This table lists the densities of states near the Fermi level of 14 crystals that contain cobalt, calculated with revPBE in GPAW. The crystal structures were relaxed with PBEsol before these calculations. No calculation is needed for the mean atomic mass, since the formula fixes it.

| crystal | structure | mean atomic mass (u) | DOS within 0.2 eV of the Fermi level (states/eV per atom) |
|---|---|---|---|
| Co2NiPt3 | Cmmm | 127.0 | 1.057 |
| Al2CoRu | I4/mmm | 53.5 | 0.503 |
| FeCoNiPt | Pmmm | 92.1 | 0.661 |
| TiTaNb2Co4 | Amm2 | 81.3 | 0.909 |
| TiNbCo4 | F-43m | 62.8 | 1.502 |
| Ti3Co3SiGe2 | P-6 | 54.9 | 0.771 |
| CoNiSi2 | P2_1 | 43.4 | 0.402 |
| Fe2Co3Ni3 | P-4m2 | 58.1 | 0.736 |
| CoSi2 | fluorite | 38.4 | 0.339 |
| AlCo3Cu4 | P3m1 | 57.2 | 0.590 |
| ZrCo2Si2 | I4/mmm | 53.1 | 0.501 |
| CoPtSi2 | P2_1 | 77.5 | 0.393 |
| CoPt | P4/mmm | 127.0 | 1.052 |
| CoIrGe | P6_3/mmc | 107.9 | 0.688 |

There is a general tendency here: the mean atomic mass is mostly higher where the density of states near the Fermi level is higher. TiNbCo4 and CoIrGe go against the trend. With 1.502 states/eV per atom against 0.688 states/eV per atom, TiNbCo4 has the higher density of states near the Fermi level, yet its mean atomic mass of 62.8 u is lower than the 107.9 u of CoIrGe. The density of states near the Fermi level ranges from 0.339 states/eV per atom for CoSi2 up to 1.502 states/eV per atom for TiNbCo4. The mean density of states near the Fermi level is 1.061 states/eV per atom across the 3 crystals that contain titanium, compared with 0.629 states/eV per atom across the others.